Volume per atom and density across crystals of space group P-6m2

We calculated the volume per atom and density of 19 crystals of space group P-6m2 with rev-vdW-DF2, using CP2K, and collect the values below. The mean atomic mass column is computed from the chemical formula alone.

```
crystal    volume per atom (Å³)  density (g/cm³)  mean atomic mass (u)
AlBPN                     14.89             2.31                  20.7
B2AsN                     13.39             3.43                  27.6
SiGe2C                    21.68             3.55                  46.3
ZrTiS4                    20.69             3.58                  44.6
NbPF                      15.85             4.99                  47.6
TiNbAlC                   14.14             5.28                  44.9
MoPF                      14.87             5.43                  48.6
ZrReS4                    19.97             5.62                  67.6
TaSnS4                    21.00             5.64                  71.3
VSbAs2F2                  17.18             5.81                  60.1
BaPdAs                    26.71             6.60                 106.2
HfSiC2                    12.96             7.39                  57.6
WMoTe2S2                  21.81             7.60                  99.9
NbWTe2Se2                 24.27             7.87                 115.0
InCu2Ag                   18.33             7.92                  87.4
TaTlSe4                   24.46             7.94                 116.9
PtTeS                     22.09             8.89                 118.2
WSbF                      18.29             9.83                 108.2
Ta4WN5                    10.62            15.28                  97.8
```

The density is highest for Ta4WN5 at 15.28 g/cm³ and lowest for AlBPN at 2.31 g/cm³. Crystals with a higher density mostly have a higher mean atomic mass as well. Ta4WN5 and NbWTe2Se2 go against this tendency. Ta4WN5 has the higher density (15.28 g/cm³ against 7.87 g/cm³), yet its mean atomic mass, 97.8 u, is lower than that of NbWTe2Se2, 115.0 u. The lower density of NbWTe2Se2 relative to Ta4WN5 comes from the room its atoms take up, 24.27 Å³ per atom versus 10.62 Å³, and this outweighs their higher mass. The 4 crystals that contain tungsten have a mean density of 10.14 g/cm³, the others one of 5.63 g/cm³.